Exercise: band gap, mean nearest-neighbour distance and formation energy of crystals that contain zinc

We consider 13 crystals that contain zinc. For each of them, band gap, mean nearest-neighbour distance and formation energy were calculated with LDA, using CP2K.

| crystal | structure | band gap (eV) | mean nearest-neighbour distance (Å) | formation energy (eV/atom) |
|---|---|---|---|---|
| MgZnCdS3 | C222_1 | 1.84 | 2.3874 | -1.00 |
| ZnCdO2 | Pmmm | 0.00 | 2.1050 | -1.05 |
| Zn2CdTe2S | Cm | 0.68 | 2.4501 | -0.51 |
| ZnAl2Se4 | I-4 | 2.24 | 2.3954 | -0.84 |
| ZnNiO2 | R-3m | 0.26 | 2.0683 | -1.12 |
| Zn2CdBr4F2 | I4/mmm | 1.47 | 2.3075 | -1.41 |
| ZnNi2Cu | Heusler | 0.00 | 2.4124 | -0.14 |
| ZnIn3Se3S | Pm-3m | 0.00 | 2.7912 | -0.47 |
| Na2ZnSe2 | Ibam | 1.84 | 2.6056 | -0.93 |
| ZnSiP2 | I-42d | 1.16 | 2.2616 | -0.34 |
| Mg3ZnO4 | Cm | 2.39 | 1.9591 | -2.46 |
| Zn3Se2S | P-3m1 | 0.00 | 2.5579 | -0.49 |
| MgZnCu2O4 | Pmmm | 0.00 | 2.0815 | -1.44 |

The mean nearest-neighbour distance ranges from 1.9591 Å for Mg3ZnO4 to 2.7912 Å for ZnIn3Se3S. So ZnIn3Se3S has the largest value, and Mg3ZnO4 has the smallest. Compare any two crystals in the table. In most cases, the one with the larger mean nearest-neighbour distance also has the higher formation energy. An example against the trend is Na2ZnSe2 compared with ZnSiP2. With 2.6056 Å against 2.2616 Å, Na2ZnSe2 has the larger mean nearest-neighbour distance. Its formation energy, however, is lower: -0.93 eV/atom against -0.34 eV/atom.

Band gaps calculated with LDA are usually smaller than measured ones.